Defect formation energy and maximum shift of a host atom across fluorine interstitials

Calculated values of the defect formation energy and maximum shift of a host atom are reported here for 13 fluorine interstitials. All calculations used SevenNet-l3i5 as implemented in SevenNet.

```
crystal       crystal structure                            defect  defect formation energy (eV)  max. shift of a host atom (Å)
BeCu2GeTe4                  I-4  F interstitial, cell of 41 atoms                         -2.51                            0.8
PbTe                  rock salt  F interstitial, cell of 33 atoms                         -2.51                            0.3
AlGa5As6                     Cm  F interstitial, cell of 37 atoms                         -2.50                            0.4
Cd2Hg3Te3Se2                 Cm  F interstitial, cell of 31 atoms                         -2.41                            0.3
Si3Ge                        C2  F interstitial, cell of 25 atoms                         -2.39                            0.3
Mg4PbAs2P2               P4/mmm  F interstitial, cell of 37 atoms                         -2.28                            0.2
Si3GeSn2N8                 Imm2  F interstitial, cell of 29 atoms                         -1.19                            0.1
CsCl                  CsCl type  F interstitial, cell of 33 atoms                         -1.14                            0.8
Ba2TiPbO6                  P4mm  F interstitial, cell of 31 atoms                         -0.79                            1.9
Si3C2                      R-3m  F interstitial, cell of 41 atoms                          0.54                            0.1
Ge3N4                     I-43d  F interstitial, cell of 29 atoms                          1.03                            0.3
GeSnO4                     Cmmm  F interstitial, cell of 25 atoms                          1.31                            1.0
C                      P6_3/mmc  F interstitial, cell of 73 atoms                          9.11                            0.5
```

No clear relation between maximum shift of a host atom and defect formation energy is evident in this table. Averaged over the 3 crystals that contain silicon, the maximum shift of a host atom is 0.2 Å. For the remaining crystals the mean is 0.7 Å.